## Crystals that contain selenium: Poisson's ratio, Young's modulus and bulk modulus

The following table brings together 7 crystals that contain selenium, with Poisson's ratio, Young's modulus and bulk modulus for each, as calculated with PET-MAD-S 1.6 in the program UPET.

```
crystal      structure  Poisson's ratio  Young's modulus (GPa)  bulk modulus (GPa)
MgPbSeS           P3m1            0.259                     79               54.88
HfTiSe4           Imma            0.234                     71               44.25
Cd6Te2Se3S        C2/m            0.291                     68               54.06
GaInCu2Se4       I-42m            0.326                     65               61.68
MgZnSeS           P3m1            0.321                     64               59.47
Mg3Zn5CdSe9       P31m            0.312                     61               53.93
LiScSeS           P3m1            0.368                     44               55.20
```

In most cases, the crystals with the higher Poisson's ratio are also the ones with the higher bulk modulus. The trend does not always hold. Mg3Zn5CdSe9 has a higher Poisson's ratio than MgPbSeS (0.312 against 0.259), yet its bulk modulus is lower: 53.93 GPa compared with 54.88 GPa.